### A table of elastic constant C11, minimum optical phonon frequency and volume per atom for crystals that contain sulfur

Below you will find 12 crystals that contain sulfur. Their elastic constant C11, minimum optical phonon frequency and volume per atom were calculated with PET-MAD-S 1.6+D3(BJ), and UPET 0.3.1 was the program used.

| crystal | C11 (GPa) | min. optical phonon at Γ (cm⁻¹) | volume per atom (Å³) |
|---|---|---|---|
| ZnAlBS4 (I-4) | 102.07 | 125.12 | 18.428 |
| Li2GaInS4 (I-42m) | 69.82 | 91.94 | 20.740 |
| Zn2SeS (P-4m2) | 121.37 | 83.12 | 20.779 |
| NaGaTeS (R3m) | 49.28 | 58.64 | 28.912 |
| K5CuS3 (P-62m) | 35.32 | 40.04 | 30.717 |
| ZnHgS2 (P-4m2) | 100.95 | 31.19 | 22.258 |
| HfGeSeS3 (P3m1) | 125.93 | 23.04 | 21.759 |
| Ga3InSe3S (P3m1) | 92.98 | 20.17 | 24.713 |
| MgZnHgS3 (P3m1) | 89.75 | 18.83 | 22.346 |
| Sb2Te2S (P3m1) | 76.03 | 14.19 | 29.636 |
| Ga8Se7S (P3m1) | 101.85 | 13.15 | 23.981 |
| K5LiS3 (P-62m) | 34.43 | −81.46 | 30.350 |

One trend stands out: when the elastic constant C11 is higher, the volume per atom is in most cases smaller. Exceptions do occur, such as Ga8Se7S compared with Li2GaInS4. With 101.85 GPa against 69.82 GPa, Ga8Se7S has the higher elastic constant C11, but its volume per atom (23.981 Å³) is larger than that of Li2GaInS4 (20.740 Å³).

Some phonon frequencies in a table like this one can be negative. By convention these stand for imaginary frequencies, which show that the structure is not stable in this form.